Using VASP with PBE, the density, lattice parameter c and band gap of 6 crystals of space group P-42_1c were calculated, and they are listed in the following table.

```
crystal  density (g/cm³)   c (Å)  band gap (eV)
Na3PSe4            3.435  7.4292           1.12
Na3SbS4            2.760  7.3754           1.92
Na3PS4             2.161  7.1500           2.28
Na4SnS4            2.552  6.9958           2.08
Pd4Se             10.363  5.7387           0.00
Pd4S              10.007  5.6550           0.00
```

As a tendency, the density decreases as the band gap increases, so crystals with a larger band gap mostly show a lower density.